Results for point defects in crystals that contain nickel: maximum shift of a host atom and density of states near the Fermi level

This page gives calculated maximum shift of a host atom and density of states near the Fermi level for 12 point defects in crystals that contain nickel. The calculations were done in the unnamed code at the r2SCAN+rVV10 level.

```
crystal        crystal structure                                                                   defect  max. shift of a host atom (Å)  DOS within 0.4 eV of the Fermi level (states/eV per atom)
SrGa2NiPt                 P4/nmm                        Ni-on-Ga antisite (4-fold site), cell of 30 atoms                           0.08                                                        0.5
ThNi2                cubic Laves                                             Th vacancy, cell of 23 atoms                           0.62                                                        0.7
Ni3S4                      Fd-3m                               Ni vacancy (4-fold site), cell of 27 atoms                           0.04                                                        0.5
LiNi2P2                   I4/mmm                                              P vacancy, cell of 24 atoms                           0.16                                                        0.5
Co5NiS8                    F-43m               Ni-on-S antisite (next to 3 Co and 1 Ni), cell of 28 atoms                           0.26                                                        0.7
Al3NiPt                       Cm  Pt vacancy, −0.5% biaxial strain in the (11-20) plane, cell of 29 atoms                           0.13                                                        0.3
Ni2Cu7                     P-31m              Ni-on-Cu antisite (next to 6 Cu and 6 Ni), cell of 27 atoms                           0.02                                                        0.6
CaNi3O4                    Pm-3n                                              O vacancy, cell of 31 atoms                           0.04                                                        0.4
Al5NiCu                      R3m                               Al vacancy (site 3 of 5), cell of 27 atoms                           0.04                                                        0.4
NiPtSi2                   Pmc2_1                                      Pt-on-Ni antisite, cell of 32 atoms                           0.12                                                        0.2
Ti2Al2NiCu2Ir              P-4m2                        Ni-on-Cu antisite (site 2 of 2), cell of 32 atoms                           0.04                                                        0.6
Al2NiRu                  Heusler                                      Al-on-Ru antisite, cell of 32 atoms                           0.07                                                        0.4
```

In this table the density of states near the Fermi level and the maximum shift of a host atom do not seem to be related in any clear way.